Ran 11 crystals that contain manganese in FLEUR with WC. The table lists the resulting density of states near the Fermi level and net spin moment per atom. Relaxation was done separately, with PBE.

```
crystal	structure	DOS within 0.2 eV of the Fermi level (states/eV per atom)	net moment per atom (μB)
MnNi2	I4/mmm	1.11	1.444
Mn2AlB2	Cmmm	0.54	0.139
MnCoO2	R-3m	0.96	0.500
MnRu	Cmmm	1.41	1.512
MnFe3CoPt3	P-4m2	0.75	1.854
Mn3Co2Ni	P4/mmm	0.82	2.128
MnCuSb	half-Heusler	0.48	1.451
Mn6GaBi	P-6m2	0.96	1.308
Mn2Ni	I4/mmm	1.49	0.751
MnAl3Ni4	Im-3m	0.56	0.486
La3MnBr3	Pm-3m	1.11	0.239
```

Checked net spin moment per atom against density of states near the Fermi level. No clear relation in this set. MnNi2 and MnCuSb have nearly the same net spin moment per atom (1.444 μB and 1.451 μB). Their densities of states near the Fermi level differ clearly: 1.11 states/eV per atom and 0.48 states/eV per atom. Largest value of density of states near the Fermi level is for Mn2Ni (1.49 states/eV per atom). Smallest is for MnCuSb (0.48 states/eV per atom).